# Maximum atomic spin moment, density and volume per atom of crystals that contain oxygen

For 17 crystals that contain oxygen, the maximum atomic spin moment, density and volume per atom were calculated with PBE in VASP and are given in the table. Values of the mean atomic mass derive from the formula rather than from the calculations.

| crystal | structure | max. spin moment of an atom (μB) | density (g/cm³) | volume per atom (Å³) | mean atomic mass (u) |
|---|---|---|---|---|---|
| LiMoP2O8 | P2_1/c | 0.849 | 3.3 | 12.5 | 24.40 |
| Li2CoGeO4 | P2/m | 2.542 | 4.7 | 9.2 | 26.18 |
| Na5CoSO2 | P4/mmm | 1.757 | 2.3 | 19.1 | 26.44 |
| VO2 | P4_2/mnm | 1.049 | 4.6 | 10.0 | 27.65 |
| MnNi6O8 | R-3m | 2.762 | 6.1 | 9.7 | 35.67 |
| MnCoO2 | R-3m | 4.235 | 6.0 | 10.1 | 36.47 |
| Ti2VWO8 | Pmmm | 1.276 | 5.9 | 10.8 | 38.21 |
| Zn6CuO7 | Imm2 | 0.553 | 5.5 | 12.3 | 40.56 |
| Y3TiO6 | Cm | 0.442 | 4.9 | 14.1 | 41.06 |
| Na2HfCoO4 | C2/m | 2.560 | 6.2 | 11.7 | 43.42 |
| ScMn2BiO6 | R3 | 4.039 | 6.4 | 11.9 | 45.98 |
| La2MnFeO6 | R-3 | 3.456 | 6.7 | 11.9 | 48.46 |
| CrWO4 | Cmmm | 2.672 | 7.7 | 10.7 | 49.97 |
| CdNiO2 | P4/mmm | 1.423 | 7.2 | 11.7 | 50.78 |
| CdCuO2 | R3m | 0.286 | 6.1 | 14.2 | 51.99 |
| LaLu2FeO6 | Amm2 | 3.878 | 7.9 | 13.5 | 64.07 |
| LiAg3Ir2O6 | C2/m | 0.616 | 8.6 | 13.1 | 67.58 |

Where the density is higher, the mean atomic mass is usually higher too. This does not hold for MnNi6O8 and Y3TiO6. The density of MnNi6O8 is higher, 6.1 g/cm³ against 4.9 g/cm³, while its mean atomic mass is lower, 35.67 u against 41.06 u. The lower density of Y3TiO6 despite its heavier atoms follows from the volume per atom, which is 14.1 Å³ for Y3TiO6 compared with 9.7 Å³ for MnNi6O8. The extra volume more than offsets the extra mass. Among the crystals listed, the density is highest for LiAg3Ir2O6 at 8.6 g/cm³ and lowest for Na5CoSO2 at 2.3 g/cm³. The 4 crystals that contain cobalt have a mean density of 4.8 g/cm³, the others one of 6.2 g/cm³.